Using VASP and PBE, we calculated the formation energy, maximum zone-centre phonon frequency without LO shift and minimum optical phonon frequency of 9 crystals of space group P4/mmm, and the table that follows lists them for each crystal.

| crystal | formation energy (eV/atom) | max. phonon at Γ, no LO shift (cm⁻¹) | min. optical phonon at Γ (cm⁻¹) |
|---|---|---|---|
| Rb2TaNbO6 | −2.515 | 729 | −277.35 |
| BaCaO2 | −2.525 | 351 | −207.49 |
| Cs2AgSbI6 | −0.906 | 114 | −46.28 |
| CaCuSe2 | −0.899 | 229 | −36.99 |
| NaLiSc2Te4 | −1.030 | 248 | 21.96 |
| CsCd4As3 | −0.257 | 175 | 35.14 |
| Rb2PdCl4 | −1.423 | 309 | 60.42 |
| LiGaO2 | −1.809 | 650 | 87.84 |
| TiTaCo2 | −0.281 | 271 | 114.29 |

Crystals with a higher formation energy tend to have a lower maximum zone-centre phonon frequency without LO shift. Not every pair follows the trend. Compare TiTaCo2 and Cs2AgSbI6: the formation energy is −0.281 eV/atom for TiTaCo2 and −0.906 eV/atom for Cs2AgSbI6, while the maximum zone-centre phonon frequency without LO shift is 271 cm⁻¹ and 114 cm⁻¹, so here the maximum zone-centre phonon frequency without LO shift is higher for the crystal whose formation energy is higher. With formation energies of −2.515 eV/atom and −2.525 eV/atom, Rb2TaNbO6 and BaCaO2 are practically alike in this respect, but their maximum zone-centre phonon frequencies without LO shift of 729 cm⁻¹ and 351 cm⁻¹ are clearly apart. A negative number in this table of phonon frequencies does not describe a real vibration with a minus sign but an imaginary frequency, and its presence means the structure would not stay in this form.